## Table of net spin moment per atom, formation energy and mean nearest-neighbour distance for crystals that contain iron

For 8 crystals that contain iron, net spin moment per atom, formation energy and mean nearest-neighbour distance were computed with PBEsol, using VASP, and are collected below.

| crystal | structure | net moment per atom (μB) | formation energy (eV/atom) | mean nearest-neighbour distance (Å) |
|---|---|---|---|---|
| FeCo5 | Cm | 1.693 | 0.0271 | 2.430 |
| FeNiAu2 | P4/mmm | 0.913 | 0.1512 | 2.671 |
| La2AlFeO6 | R-3 | 0.100 | -2.9369 | 2.007 |
| Fe7NiPt8 | Cmmm | 1.459 | -0.1933 | 2.646 |
| GeFe2O4 | spinel | 1.143 | -1.3306 | 1.875 |
| CrFeCoNi | Pmm2 | 0.593 | 0.0146 | 2.411 |
| Fe2CoSi | F-43m | 1.216 | -0.4284 | 2.396 |
| FeGeSeS | Pmc2_1 | 0.902 | -0.0459 | 2.458 |

FeCo5 has the largest net spin moment per atom of the set, 1.693 μB, while the smallest net spin moment per atom is that of La2AlFeO6, 0.100 μB. For this set, mean nearest-neighbour distance shows no obvious dependence on net spin moment per atom.